### Computed net spin moment per atom and formation energy of crystals that contain tin

The following table summarizes calculated net spin moment per atom and formation energy for 9 crystals that contain tin. The calculations employed PBEsol as implemented in SIESTA.

| crystal | structure | net moment per atom (μB) | formation energy (eV/atom) |
|---|---|---|---|
| Ba3RuSn2O9 | P-3m1 | 0.13 | -2.2589 |
| Ba3Ru2SnO9 | P-3m1 | 0.25 | -2.1572 |
| MoSnO4 | I4_1md | 0.31 | -1.7203 |
| TiNi2SnO6 | R3 | 0.40 | -1.7131 |
| SrFeSnBi | I4/mmm | 0.00 | -0.1518 |
| MnAlSn | P4/nmm | 0.68 | -0.0762 |
| MnFeSn4 | I422 | 0.64 | -0.0171 |
| Co7Pd2Sn3 | P3m1 | 0.77 | 0.0549 |
| Co2AgSn | Pmm2 | 0.59 | 0.2887 |

With some exceptions, the crystals with a larger net spin moment per atom also show a higher formation energy. This tendency is not without exceptions. Although Ba3Ru2SnO9 has the larger net spin moment per atom (0.25 μB against 0.00 μB for SrFeSnBi), its formation energy of -2.1572 eV/atom is lower than that of SrFeSnBi, -0.1518 eV/atom. The 4 crystals that contain oxygen have a mean net spin moment per atom of 0.27 μB, compared with 0.54 μB for the remaining entries.